**A survey of crystals of two elements: computed band gap, density, effective hole mass and volume per atom**

The following table reports calculated values of the band gap, density, effective hole mass and volume per atom for 7 crystals of two elements, obtained at the PBE level in VASP 6.6.1.

```
crystal  structure  band gap (eV)  density (g/cm³)  hole mass (mₑ)  volume per atom (Å³)
VF2         rutile          0.780            3.854           3.383                12.772
MgF2        rutile          6.852            3.058           3.073                11.278
Ga7Te10        R32          0.875            5.142           2.206                33.509
Nb2O5         Cmmm          1.536            4.489           2.098                14.048
TiO2          Pbca          2.337            4.017           1.491                11.005
Zr8O13         R-3          0.784            5.055           0.658                14.669
PbTe     rock salt          0.830            7.853           0.127                35.399
```

The largest effective hole mass in the set belongs to VF2 (3.383 mₑ), and the smallest to PbTe (0.127 mₑ). Taken together, the entries show the effective hole mass falling as the density grows in most cases, so that a higher density mostly goes with a smaller effective hole mass. A counterexample is provided by Ga7Te10, whose density is higher than that of TiO2 (5.142 g/cm³ against 4.017 g/cm³) while its effective hole mass is larger (2.206 mₑ against 1.491 mₑ). Although the densities of Ga7Te10 (5.142 g/cm³) and Zr8O13 (5.055 g/cm³) are almost equal, their effective hole masses differ markedly, at 2.206 mₑ and 0.658 mₑ.